The following 8 crystals that contain hafnium were calculated with PBEsol in Quantum ESPRESSO, and the table gives their mean nearest-neighbour distance and density. The column of mean atomic mass is included for reference and is determined by composition alone.

```
crystal        structure  mean nearest-neighbour distance (Å)  density (g/cm³)  mean atomic mass (u)
SrHf2SnO6         P4/mmm                                 2.21            7.986                 65.93
Ca2Hf4ZnSnO12       Immm                                 2.11            7.761                 58.51
HfTiO4              C2/m                                 1.95            6.327                 48.39
BaLa2HfO6         P2_1/c                                 2.19            7.079                 68.96
ZrHf2GeO8           Cmmm                                 1.98            7.660                 54.07
Zr5HfN6             Pmmm                                 2.26            8.488                 59.89
Hf2VPtSi4             Pm                                 2.51            9.482                 89.42
Hf3Si3N8              Pm                                 1.84            6.650                 52.27
```

In general, the density is higher where the mean nearest-neighbour distance is larger. The relation is a tendency, not a rule. The tendency does not hold for HfTiO4 compared with Hf3Si3N8. With a larger mean nearest-neighbour distance (1.95 Å, against 1.84 Å for Hf3Si3N8), HfTiO4 has a lower density, 6.327 g/cm³ against 6.650 g/cm³. In this table the mean nearest-neighbour distance is largest for Hf2VPtSi4 and smallest for Hf3Si3N8, with values of 2.51 Å and 1.84 Å.